Calculated density of states near the Fermi level and substitution energy of point defects in crystals that contain sulfur

Below, 11 point defects in crystals that contain sulfur are listed together with their density of states near the Fermi level and substitution energy. All values were computed in VASP with r2SCAN+rVV10.

<table>
<tr><th>crystal</th><th>crystal structure</th><th>defect</th><th>DOS within 0.4 eV of the Fermi level (states/eV per atom)</th><th>substitution energy (eV)</th></tr>
<tr><td>VPt3S8</td><td>P-3m1</td><td>Ta-doped, cell of 36 atoms</td><td>0.380</td><td>-1.064</td></tr>
<tr><td>TaWMo2S8</td><td>Pmm2</td><td>Cl-doped, cell of 24 atoms</td><td>0.297</td><td>0.767</td></tr>
<tr><td>Pt4Se7S</td><td>Pm</td><td>Fe-doped, cell of 24 atoms</td><td>0.315</td><td>0.943</td></tr>
<tr><td>NbMoSe3S</td><td>P3m1</td><td>In-doped, cell of 36 atoms</td><td>0.517</td><td>3.681</td></tr>
<tr><td>NbW2SnS8</td><td>P-6m2</td><td>Se-doped, cell of 36 atoms</td><td>0.217</td><td>0.480</td></tr>
<tr><td>NbWTe3S</td><td>P3m1</td><td>Sb-doped, cell of 24 atoms</td><td>0.429</td><td>0.832</td></tr>
<tr><td>VS2</td><td>P6_3mc</td><td>Bi-doped, cell of 24 atoms</td><td>0.481</td><td>3.795</td></tr>
<tr><td>TiMoTe2S2</td><td>P-6m2</td><td>Sb-doped, cell of 24 atoms</td><td>0.456</td><td>3.033</td></tr>
<tr><td>Cd2SeS</td><td>P4/nmm</td><td>Cl-doped, cell of 32 atoms</td><td>0.061</td><td>-0.747</td></tr>
<tr><td>NbWTe2S2</td><td>P-6m2</td><td>In-doped, cell of 24 atoms</td><td>0.641</td><td>2.882</td></tr>
<tr><td>TaS2</td><td>R3m</td><td>Br-doped, cell of 24 atoms</td><td>0.402</td><td>-0.198</td></tr>
</table>

The highest density of states near the Fermi level in the table belongs to In-doped NbWTe2S2 (0.641 states/eV per atom), the lowest density of states near the Fermi level to Cl-doped Cd2SeS (0.061 states/eV per atom). Density of states near the Fermi level and substitution energy are positively correlated in this set: crystals whose density of states near the Fermi level is higher mostly have a higher substitution energy. The trend does not hold for Ta-doped VPt3S8 and Se-doped NbW2SnS8. Although the density of states near the Fermi level of Ta-doped VPt3S8, 0.380 states/eV per atom, is higher than that of Se-doped NbW2SnS8, 0.217 states/eV per atom, the substitution energy of Ta-doped VPt3S8 (-1.064 eV) is lower than that of Se-doped NbW2SnS8 (0.480 eV). Among the entries, 3 crystals contain tellurium. Their mean density of states near the Fermi level is 0.509 states/eV per atom, against 0.334 states/eV per atom for the rest of the table.

Defect energies are for neutral defects, with atoms exchanged with the pure elements.